For each of 9 cobalt-doped crystals, the workflow calculated the substitution energy, change in volume per atom and distance to the site's neighbours with PET-OMat-S, using UPET. The results are collected in the following table.

```
crystal     crystal structure                      defect  substitution energy (eV)  change in volume (%)  mean distance to neighbours (Å)
NiPdSi2                Pmn2_1  Co-doped, cell of 32 atoms                    -0.234                -1.661                            2.520
Ti2PdPt9               P4/mmm  Co-doped, cell of 24 atoms                     0.518                -1.181                            2.730
Au                        fcc  Co-doped, cell of 27 atoms                     0.773                -1.086                            2.884
Al2Cu               CdI2 type  Co-doped, cell of 27 atoms                    -0.348                -0.981                            2.688
Ag                        hcp  Co-doped, cell of 36 atoms                     1.423                -0.904                            2.883
CrIr3              Cu3Au type  Co-doped, cell of 32 atoms                     0.395                -0.703                            2.666
K2PtC2                  P-3m1  Co-doped, cell of 30 atoms                     2.335                -0.408                            1.904
MgTiNi2Sb2              I-42d  Co-doped, cell of 24 atoms                     0.202                -0.096                            2.576
BaCu2As2               I4/mmm  Co-doped, cell of 25 atoms                    -0.102                 0.062                            2.333
```

The values for substitution energy and distance to the site's neighbours appear unrelated in this table. Among all entries, Co-doped K2PtC2 shows the highest substitution energy and Co-doped Al2Cu the lowest substitution energy, with values of 2.335 eV and -0.348 eV respectively. The defects are neutral, and their energies refer to atoms exchanged with the pure elements.